The following table gives the density, minimum direct gap and volume per atom of 12 crystals of space group Amm2, as calculated in the unnamed plane-wave code with PBEsol.

| crystal | density (g/cm³) | minimum direct gap (eV) | volume per atom (Å³) |
|---|---|---|---|
| MgZnCd2Se4 | 5.016 | 0.972 | 26.09 |
| GaAl3As4 | 4.099 | 1.074 | 22.80 |
| Al2Ga2As3P | 4.216 | 1.119 | 22.11 |
| Ga4AsP3 | 4.477 | 1.257 | 20.71 |
| WPbO5 | 7.429 | 1.306 | 15.04 |
| Mg7HgTe2Se6 | 4.058 | 1.397 | 28.13 |
| Mg7PbTe2Se6 | 3.928 | 1.957 | 29.23 |
| KLaTi2O6 | 5.216 | 2.093 | 11.77 |
| BaTiO3 | 6.105 | 2.455 | 12.69 |
| Ta3NbO10 | 5.477 | 2.773 | 17.23 |
| KScHf2O6 | 6.524 | 3.773 | 13.67 |
| CsCN | 3.586 | 5.034 | 24.53 |

At the upper end of the volume per atom values is Mg7PbTe2Se6, with 29.23 Å³. At the lower end is KLaTi2O6, with 11.77 Å³. The volume per atom and the density mostly move in opposite directions. A crystal with a larger volume per atom usually has a lower density. Compare WPbO5 and KLaTi2O6: the volume per atom is larger for WPbO5 (15.04 Å³ as opposed to 11.77 Å³), yet the density of WPbO5 is higher, at 7.429 g/cm³ against 5.216 g/cm³. The mean atomic mass explains the result. At 67.29 u, the atoms of WPbO5 are heavier than those of KLaTi2O6, at 36.97 u. Since density is mean atomic mass divided by volume per atom, this makes WPbO5 the denser crystal despite its larger volume per atom.